Data brief on crystals that contain arsenic: density, band gap, volume per atom and bulk modulus

The table lists 9 crystals that contain arsenic with their density, band gap, volume per atom and bulk modulus. I calculated all values with PBEsol in SIESTA.

| crystal | density (g/cm³) | band gap (eV) | volume per atom (Å³) | bulk modulus (GPa) |
|---|---|---|---|---|
| BaCd2As2 (P-3m1) | 6.3 | 0.32 | 26.792 | 51.3 |
| CaMg2As2 (P-3m1) | 3.4 | 1.25 | 23.211 | 54.4 |
| In2SbAs (P-4m2) | 5.6 | 0.00 | 31.871 | 47.9 |
| Al3CuAs2Se2 (P-4m2) | 4.2 | 0.97 | 22.565 | 70.8 |
| CdSnAs2 (P-4m2) | 5.5 | 0.00 | 28.516 | 52.9 |
| In5As2N3 (I-4m2) | 6.3 | 0.00 | 20.334 | 86.0 |
| Cs3As2Cl9 (P-3m1) | 3.7 | 2.27 | 28.094 | 20.8 |
| AlAs (NiAs type) | 4.6 | 0.00 | 18.318 | 88.8 |
| CdAsP (I2_12_12_1) | 5.2 | 0.55 | 23.247 | 50.0 |

As a rule, the density is lower where the band gap is larger, with some exceptions. I note an exception in BaCd2As2 and CdSnAs2. The band gap is 0.32 eV for BaCd2As2 and 0.00 eV for CdSnAs2, and the density is 6.3 g/cm³ and 5.5 g/cm³, so the density of BaCd2As2 is higher.